Data set: formation energy, longitudinal speed of sound and bulk modulus of crystals that contain indium

Each row of the table corresponds to one of 17 crystals that contain indium and gives its formation energy, longitudinal speed of sound and bulk modulus. The values were calculated with PBEsol using the unnamed code.

```
crystal             formation energy (eV/atom)  longitudinal speed of sound (km/s)  bulk modulus (GPa)
Sc4AlInN6 (Cmmm)                       −1.4790                                8.92               209.2
InPd5 (P-62m)                          −0.3110                                4.67               182.9
ScAlIn2O6 (C2/m)                       −2.3941                                7.04               179.1
La2ScInO6 (P2_1/c)                     −3.0869                                6.20               160.1
Ga2In5N7 (R3m)                         −0.0969                                5.76               144.7
YIn3C3 (P6_3/mmc)                       0.4663                                5.75               122.1
TiIn3C3 (P6_3/mmc)                      0.7611                                4.83               108.6
In2BAsP2 (Cm)                          −0.0222                                5.18                79.9
Ga2In5As7 (R3m)                        −0.2055                                4.17                58.1
Ga7In (I4/mmm)                          0.0373                                3.28                57.1
In2Ag2S3O (Pm)                         −0.5341                                3.76                50.8
In4BiAs3 (P-43m)                       −0.0997                                3.59                49.1
In4Sb3P (P-43m)                        −0.0737                                3.70                47.2
In6BSb7 (R3)                            0.0412                                3.64                47.0
LiInSe2 (I4_1/amd)                     −0.7752                                3.91                43.9
GaIn6Sb7 (R3)                          −0.0782                                3.58                43.9
InSb (zinc blende)                     −0.0764                                3.52                42.7
```

Looking at the longitudinal speed of sound and the bulk modulus side by side, the two tend to increase together: a higher longitudinal speed of sound mostly comes with a higher bulk modulus. One departure from this trend is LiInSe2: its longitudinal speed of sound of 3.91 km/s is higher than that of Ga7In (3.28 km/s), yet its bulk modulus, 43.9 GPa, is lower than the 57.1 GPa of Ga7In.